# Results for films that contain silicon: ionisation energy and band gap

In the table I have put together the ionisation energy and band gap of 10 films that contain silicon. I calculated every value myself in GPAW at the LDA level.

\begin{tabular}{lrrrr}
\hline
crystal & crystal structure & film & ionisation energy (eV) & band gap (eV) \\
\hline
Si3Ge(11-20) & P3m1 & 3.8 Å, H-capped & 5.72 & 2.80 \\
Si5S2O8(001) & – & 9 Å, S at the surface & 7.20 & 2.76 \\
SiGeN2O(010) & Cc & 11.2 Å & 6.87 & 2.44 \\
SiC(110) & zinc blende & 6.2 Å, H-capped & 5.33 & 2.37 \\
SiGe2Sn(11-20) & P3m1 & 6.1 Å, H-capped & 5.14 & 1.76 \\
Si2Ge3Sn(11-20) & P3m1 & 6.0 Å, H-capped & 4.69 & 1.48 \\
HfSiC2(11-20) & P3m1 & 10.0 Å & 4.05 & 1.33 \\
SiSn(0001) & R-3m & 6.9 Å, H-capped & 4.80 & 0.69 \\
Si2GeC(11-20) & P3m1 & 3.4 Å & 5.07 & 0.61 \\
SiGe(001) & Pmma & 22.0 Å, H-capped & 4.61 & 0.56 \\
\hline
\end{tabular}

In general I found that a higher ionisation energy goes together with a larger band gap, but not in every case. An example that breaks the pattern is Si2GeC(11-20) compared with Si2Ge3Sn(11-20). Its ionisation energy (5.07 eV) is higher than that of Si2Ge3Sn(11-20) (4.69 eV), and still its band gap (0.61 eV) is smaller than the 1.48 eV of Si2Ge3Sn(11-20).

Of all the crystals in the table, Si3Ge(11-20) has the largest band gap (2.80 eV) and SiGe(001) the smallest (0.56 eV). The ionisation energy is almost equal for Si2Ge3Sn(11-20) (4.69 eV) and SiGe(001) (4.61 eV). Their band gap, however, differs clearly: 1.48 eV for Si2Ge3Sn(11-20) and 0.56 eV for SiGe(001).